# Elastic constant C44, lattice parameter c and elastic constant C13 for a set of crystals of space group I-42m that contain tellurium

For 8 crystals of space group I-42m that contain tellurium, the elastic constant C44, lattice parameter c and elastic constant C13 were calculated with MACE-MPA-0+D3(BJ) in MACE and collected in the table below.

```
crystal     C44 (GPa)  c (Å)  C13 (GPa)
Cu2HgSiTe4       25.3  11.81       44.6
AlCd2CuTe4       21.1  12.57       42.4
AlCd2AgTe4       19.1  12.35       37.7
LiAlCd2Te4       18.8  12.23       30.7
Ag2HgSiTe4       15.1  12.30       38.5
CdAg2SiTe4       14.8  12.34       39.3
Au2HgSiTe4       11.8  12.05       45.1
Li2HgSiTe4       11.6  12.13       25.6
```

- The lattice parameter c was largest for AlCd2CuTe4 and smallest for Cu2HgSiTe4, with values of 12.57 Å and 11.81 Å.
- No clear connection between the lattice parameter c and the elastic constant C44 appeared in these data.
- Of the crystals in the table, 4 contain cadmium. Their mean lattice parameter c was 12.37 Å, against 12.07 Å for the others.